Calculated defect formation energy and density of states near the Fermi level of point defects in crystals that contain aluminium

Listed below are 15 point defects in crystals that contain aluminium together with their defect formation energy and density of states near the Fermi level, as calculated with PBEsol using VASP 6.6.1.

```json
[
  {"crystal": "ZnAl2Ga2Pt", "crystal structure": "R3m", "defect": "Pt-on-Ga antisite (4-fold site), cell of 24 atoms", "defect formation energy (eV)": -0.6, "DOS within 0.4 eV of the Fermi level (states/eV per atom)": 0.357},
  {"crystal": "Al3NiCuPt", "crystal structure": "P4mm", "defect": "Al-on-Ni antisite, cell of 24 atoms", "defect formation energy (eV)": 2.2, "DOS within 0.4 eV of the Fermi level (states/eV per atom)": 0.268},
  {"crystal": "TiTaAl3Co3", "crystal structure": "P-4m2", "defect": "Ti-on-Al antisite (next to 4 Al, 4 Co and 4 Ta), cell of 32 atoms", "defect formation energy (eV)": 0.3, "DOS within 0.4 eV of the Fermi level (states/eV per atom)": 1.023},
  {"crystal": "Hf3Al4C6", "crystal structure": "R-3m", "defect": "Al-on-Hf antisite (site 2 of 2), cell of 52 atoms", "defect formation energy (eV)": 4.0, "DOS within 0.4 eV of the Fermi level (states/eV per atom)": 0.154},
  {"crystal": "Al6CoPt3", "crystal structure": "P3m1", "defect": "Al vacancy (site 1 of 6), cell of 29 atoms", "defect formation energy (eV)": 3.1, "DOS within 0.4 eV of the Fermi level (states/eV per atom)": 0.425},
  {"crystal": "Zr2AlN", "crystal structure": "P6_3/mmc", "defect": "Al-on-N antisite, cell of 32 atoms", "defect formation energy (eV)": 7.6, "DOS within 0.4 eV of the Fermi level (states/eV per atom)": 0.402},
  {"crystal": "AlGa2PN2", "crystal structure": "P3m1", "defect": "O interstitial, cell of 37 atoms", "defect formation energy (eV)": -1.5, "DOS within 0.4 eV of the Fermi level (states/eV per atom)": 0.094},
  {"crystal": "AlCu3", "crystal structure": "P2_1/m", "defect": "Cu vacancy (next to 1 Al and 11 Cu), cell of 31 atoms", "defect formation energy (eV)": 1.2, "DOS within 0.4 eV of the Fermi level (states/eV per atom)": 0.284},
  {"crystal": "TiAl2", "crystal structure": "Cmmm", "defect": "Ti vacancy, cell of 35 atoms", "defect formation energy (eV)": 2.2, "DOS within 0.4 eV of the Fermi level (states/eV per atom)": 0.512},
  {"crystal": "AlPt3", "crystal structure": "I4/mcm", "defect": "Pt vacancy (site 1 of 2), cell of 31 atoms", "defect formation energy (eV)": 2.1, "DOS within 0.4 eV of the Fermi level (states/eV per atom)": 0.544},
  {"crystal": "Ti2NbAl12Mo", "crystal structure": "Pmmm", "defect": "Al-on-Ti antisite, cell of 32 atoms", "defect formation energy (eV)": 2.9, "DOS within 0.4 eV of the Fermi level (states/eV per atom)": 0.334},
  {"crystal": "LiAl2Rh", "crystal structure": "Heusler", "defect": "Al vacancy, cell of 31 atoms", "defect formation energy (eV)": 2.2, "DOS within 0.4 eV of the Fermi level (states/eV per atom)": 0.372},
  {"crystal": "VAlFe2", "crystal structure": "Heusler", "defect": "V-on-Al antisite, cell of 32 atoms", "defect formation energy (eV)": 1.1, "DOS within 0.4 eV of the Fermi level (states/eV per atom)": 0.868},
  {"crystal": "TiAl3", "crystal structure": "Cmmm", "defect": "Ti vacancy, cell of 35 atoms", "defect formation energy (eV)": 1.8, "DOS within 0.4 eV of the Fermi level (states/eV per atom)": 0.536},
  {"crystal": "Al4PN3", "crystal structure": "P3m1", "defect": "Al vacancy (site 4 of 4), cell of 31 atoms", "defect formation energy (eV)": 3.7, "DOS within 0.4 eV of the Fermi level (states/eV per atom)": 0.128}
]
```

The highest density of states near the Fermi level in the table belongs to the Ti-on-Al antisite in TiTaAl3Co3 (1.023 states/eV per atom), the lowest to the O interstitial in AlGa2PN2 (0.094 states/eV per atom). Here the defect formation energy varies without clear regard to the density of states near the Fermi level. The mean density of states near the Fermi level is 0.208 states/eV per atom among the 3 crystals that contain nitrogen and 0.473 states/eV per atom among the others. Only neutral defects are considered, and their energies assume atoms exchanged with the pure elements.